The table lists bulk modulus, density, Young's modulus and longitudinal speed of sound for 11 crystals of space group Cm, calculated with MACE-MPA-0 in MACE 0.3.16.

| crystal | bulk modulus (GPa) | density (g/cm³) | Young's modulus (GPa) | longitudinal speed of sound (km/s) |
|---|---|---|---|---|
| Ta5NbC3 | 285.97 | 13.679 | 299.73 | 5.651 |
| TaNb3VN5 | 360.90 | 9.119 | 392.49 | 7.832 |
| GdGa2InO6 | 110.41 | 6.483 | 120.36 | 5.140 |
| La4TeS3O4 | 87.93 | 5.663 | 88.61 | 4.833 |
| Si3Ge9Sn4 | 59.49 | 4.935 | 70.57 | 4.402 |
| GeSnS2 | 34.80 | 4.564 | 37.67 | 3.434 |
| Y2ZrSiO7 | 101.32 | 4.097 | 100.34 | 6.080 |
| B3AsPN | 195.66 | 3.968 | 248.65 | 9.041 |
| Ti3NbO8 | 149.77 | 3.929 | 132.50 | 7.398 |
| MnSiCO | 166.87 | 3.873 | 93.10 | 7.381 |
| Si2Ge2SN4O | 121.50 | 3.737 | 187.04 | 7.703 |

Where the bulk modulus is higher, the Young's modulus is mostly higher as well. The trend does not hold for MnSiCO and GdGa2InO6. MnSiCO has the higher bulk modulus, 166.87 GPa against 110.41 GPa, but its Young's modulus is lower, 93.10 GPa against 120.36 GPa. Mean bulk modulus: 265.55 GPa for the 3 crystals that contain niobium, 109.75 GPa for the rest.